The maximum atomic spin moment, gap between filled and empty levels and change in volume per atom of phosphorus-doped crystals

For 8 phosphorus-doped crystals, the maximum atomic spin moment, gap between filled and empty levels and change in volume per atom were computed with r2SCAN in the unnamed plane-wave code, and the results appear in the table.

| crystal | crystal structure | defect | max. spin moment of an atom (μB) | gap between filled and empty levels (eV) | change in volume (%) |
|---|---|---|---|---|---|
| Zn4SiSnO8 | F-43m | P-doped, cell of 56 atoms | 0.3 | 0.00 | 2.6 |
| Zn3CdO4 | P3m1 | P-doped, cell of 48 atoms | 0.3 | 0.00 | 2.4 |
| SiO2 | P4_2/mnm | P-doped, cell of 24 atoms | 0.3 | 0.00 | 2.3 |
| LuVO4 | I4_1/amd | P-doped, cell of 36 atoms | 0.4 | 0.70 | 3.2 |
| MgWO4 | P2/c | P-doped, cell of 24 atoms | 0.4 | 0.94 | 11.5 |
| LaVO4 | P2_1/c | P-doped, cell of 24 atoms | 0.4 | 0.74 | 5.5 |
| BiVO4 | I4_1/amd | P-doped, cell of 36 atoms | 0.4 | 1.07 | 6.2 |
| CuPb2TeO6 | I4/m | P-doped, cell of 50 atoms | 0.6 | 0.04 | 4.6 |

The mean gap between filled and empty levels was 0.84 eV for the 3 crystals that contain vanadium and 0.20 eV for the remainder. Crystals with a larger change in volume per atom mostly had a larger gap between filled and empty levels as well. Not every pair followed this tendency. P-doped MgWO4 had the larger change in volume per atom (11.5 % against 6.2 % for P-doped BiVO4), yet its gap between filled and empty levels was smaller: 0.94 eV against 1.07 eV.